The density of states near the Fermi level, density, Fermi velocity and volume per atom of crystals of space group P3m1

Below are the density of states near the Fermi level, density, Fermi velocity and volume per atom of 10 crystals of space group P3m1. None of these numbers comes from experiment. They were all calculated in GPAW at the PBEsol level.

| crystal | DOS within 0.2 eV of the Fermi level (states/eV per atom) | density (g/cm³) | mean Fermi velocity (×10⁵ m/s) | volume per atom (Å³) |
|---|---|---|---|---|
| GaCuSeS | 0.3 | 4.957 | 2.44 | 20.5 |
| Ni2NCl | 0.8 | 5.417 | 2.51 | 12.8 |
| VMnSbAs | 0.8 | 7.377 | 2.12 | 17.0 |
| TaVN2 | 0.4 | 9.267 | 2.59 | 11.6 |
| CoNiCu | 1.0 | 9.325 | 3.07 | 10.8 |
| TiAlIr | 1.0 | 9.901 | 2.66 | 14.9 |
| AgRh | 1.1 | 11.606 | 3.35 | 15.1 |
| HfMoN | 0.3 | 11.847 | 5.75 | 13.5 |
| CoCuAgIr | 1.0 | 13.104 | 3.18 | 13.4 |
| NiIrRu2 | 1.0 | 14.571 | 3.93 | 12.9 |

Start with the extremes. HfMoN has the highest Fermi velocity in the table, at 5.75 ×10⁵ m/s. VMnSbAs has the lowest, at 2.12 ×10⁵ m/s. A rough rule holds in this set. A higher density tends to come with a higher Fermi velocity. Treat it as a tendency only. Not every pair follows the trend. For VMnSbAs the density is 7.377 g/cm³ and the Fermi velocity is 2.12 ×10⁵ m/s. For GaCuSeS they are 4.957 g/cm³ and 2.44 ×10⁵ m/s. So VMnSbAs has the higher density, but its Fermi velocity is lower.